We now look at 15 point defects in crystals that contain nickel. Their defect formation energy and density of states near the Fermi level, as given below, come from PBEsol calculations carried out in VASP.

```
crystal      crystal structure                                                       defect  defect formation energy (eV)  DOS within 0.4 eV of the Fermi level (states/eV per atom)
ScNi2              cubic Laves                          Ni-on-Sc antisite, cell of 24 atoms                         -0.60                                                       0.83
Ni5Pt2IrSi8                 Pm            Pt-on-Ni antisite (site 2 of 5), cell of 32 atoms                         -0.27                                                       0.26
FeNi6Pt                 P4/mmm  Pt-on-Ni antisite (next to 4 Fe and 8 Ni), cell of 32 atoms                         -0.21                                                       1.20
MnCo4Ni3                 P-4m2                          Ni-on-Mn antisite, cell of 32 atoms                          0.01                                                       1.26
Li2InNi                  F-43m                                 Ni vacancy, cell of 31 atoms                          0.53                                                       0.43
Ni3S4                    Fd-3m                                  S vacancy, cell of 27 atoms                          0.68                                                       0.54
TlNi2S2                 I4/mmm                             B interstitial, cell of 26 atoms                          0.82                                                       0.75
NiRhAs                  P4/nmm                                 Rh vacancy, cell of 23 atoms                          0.96                                                       0.35
MnCoNi6                 P4/mmm                                 Co vacancy, cell of 31 atoms                          1.42                                                       1.22
NiSi2                 fluorite                             N interstitial, cell of 25 atoms                          1.60                                                       0.26
BaNi2P4                 I4/mmm                                 Ni vacancy, cell of 27 atoms                          1.72                                                       0.37
Fe2CoNi4Pd                Pmmm                   Ni vacancy (site 1 of 3), cell of 31 atoms                          1.95                                                       0.86
NiPdSi2                 Pmn2_1                                 Ni vacancy, cell of 31 atoms                          2.05                                                       0.29
NiPtTe2                    R3m           Ni-on-Te antisite (next to 3 Ni), cell of 28 atoms                          2.61                                                       0.58
In2Ni6BiSb                Pmm2                   In vacancy (site 1 of 2), cell of 29 atoms                          2.75                                                       0.68
```

The In vacancy in In2Ni6BiSb has the highest defect formation energy of the table, 2.75 eV. At the other end is the Ni-on-Sc antisite in ScNi2, with -0.60 eV. Knowing the defect formation energy of a crystal here tells us little about its density of states near the Fermi level.